Work function, surface energy and density of states near the Fermi level of films that contain boron, computed values

The work function, surface energy and density of states near the Fermi level of the 8 films that contain boron in the following table are calculated values, obtained with r2SCAN as implemented in VASP 6.6.1.

| crystal | crystal structure | film | work function (eV) | surface energy (J/m²) | DOS within 0.2 eV of the Fermi level (states/eV per atom) |
|---|---|---|---|---|---|
| AlB2(11-20) | P6/mmm | 6.0 Å | 4.9 | 2.2 | 0.226 |
| ThRu2B2(001) | Fddd | 5.0 Å | 3.1 | 2.2 | 0.279 |
| AlMoB(001) | Cmcm | 6.2 Å | 4.4 | 2.9 | 0.656 |
| VB2(10-11) | P6/mmm | 3.9 Å | 4.8 | 2.5 | 0.325 |
| W2B(101) | I4/mcm | 3.6 Å | 4.0 | 3.4 | 0.680 |
| V3B2(100) | P4/mbm | 8.5 Å | 4.1 | 4.2 | 0.625 |
| RhB(10-10) | NiAs type | 11.6 Å | 4.4 | 2.5 | 0.186 |
| ThWB4(010) | Cmmm | 14.4 Å | 3.1 | 2.3 | 0.323 |

The density of states near the Fermi level and the work function show no clear relation to each other in this table. VB2(10-11) and ThWB4(010) have nearly the same density of states near the Fermi level, 0.325 states/eV per atom and 0.323 states/eV per atom, but clearly different values of the work function, 4.8 eV and 3.1 eV.